### Tabulated outward shift of the neighbours and maximum shift of a host atom of indium vacancies in crystals that contain arsenic

For 10 indium vacancies in crystals that contain arsenic, the outward shift of the neighbours and maximum shift of a host atom were calculated with PBE in VASP 6.6.1. The results are given in the following table.

```
crystal      crystal structure                                       defect  mean outward shift of neighbours (Å)  max. shift of a host atom (Å)
AlInAsP                    R3m                 In vacancy, cell of 27 atoms                                -0.358                          0.534
In4Sb3As                 P-43m                 In vacancy, cell of 31 atoms                                -0.400                          0.455
Ga3In3As5P                P3m1   In vacancy (site 3 of 3), cell of 35 atoms                                -0.395                          0.450
GaIn4AsP4                  R3m   In vacancy (site 1 of 4), cell of 29 atoms                                -0.283                          0.444
Al3InAs4                   R3m                 In vacancy, cell of 31 atoms                                -0.275                          0.402
In6As5P                   P3m1   In vacancy (site 1 of 6), cell of 35 atoms                                -0.333                          0.398
Ga3In3AsP5                P3m1   In vacancy (next to 4 P), cell of 35 atoms                                -0.325                          0.365
AlIn2As3                  Imm2                 In vacancy, cell of 29 atoms                                -0.255                          0.355
GaIn3Sb2As2              P-4m2  In vacancy (next to 4 As), cell of 31 atoms                                -0.303                          0.313
ScGaInAs3                 P3m1                 In vacancy, cell of 23 atoms                                -0.144                          0.195
```

The largest outward shift of the neighbours in the table belongs to the In vacancy in ScGaInAs3 (-0.144 Å). The smallest belongs to the In vacancy in In4Sb3As (-0.400 Å). A tendency is apparent: where the maximum shift of a host atom is larger, the outward shift of the neighbours is usually smaller. This does not hold for the In vacancy in GaIn4AsP4 and the In vacancy in In6As5P. The maximum shift of a host atom is 0.444 Å for the In vacancy in GaIn4AsP4 and 0.398 Å for the In vacancy in In6As5P, whereas the outward shift of the neighbours is -0.283 Å for the In vacancy in GaIn4AsP4 and -0.333 Å for the In vacancy in In6As5P, so that the outward shift of the neighbours of the In vacancy in GaIn4AsP4 is larger.